The table below gives calculated maximum shift of a host atom, defect formation energy and outward shift of the neighbours for 7 point defects in crystals that contain oxygen, obtained with PBE as implemented in VASP.

| crystal | crystal structure | defect | max. shift of a host atom (Å) | defect formation energy (eV) | mean outward shift of neighbours (Å) |
|---|---|---|---|---|---|
| Hf3NbO8 | Pmm2 | O vacancy (site 4 of 6), cell of 23 atoms | 0.29 | 4.508 | −0.290 |
| MgZnO2 | C2/m | Mg-on-Zn antisite, cell of 32 atoms | 0.03 | −2.878 | −0.030 |
| Al2SiO5 | Pnnm | O vacancy (site 1 of 4), cell of 31 atoms | 0.28 | 5.809 | −0.137 |
| CaGa4O7 | C2/c | O vacancy (site 4 of 4), cell of 23 atoms | 0.22 | 4.348 | −0.173 |
| SiGe3O8 | Immm | Ge vacancy (site 2 of 2), cell of 35 atoms | 0.11 | 10.768 | 0.076 |
| BaTiO3 | P4mm | O vacancy (next to 2 Ti), cell of 29 atoms | 0.12 | 5.404 | 0.111 |
| AlGaIn2O6 | R3 | In-on-Al antisite, cell of 40 atoms | 0.21 | 4.110 | 0.173 |

The highest defect formation energy in the table belongs to the Ge vacancy in SiGe3O8 (10.768 eV), and the lowest to the Mg-on-Zn antisite in MgZnO2 (−2.878 eV). There is no discernible trend connecting defect formation energy with maximum shift of a host atom in this set.

The defects are treated as neutral. Atoms added or removed are taken from or returned to the pure elements.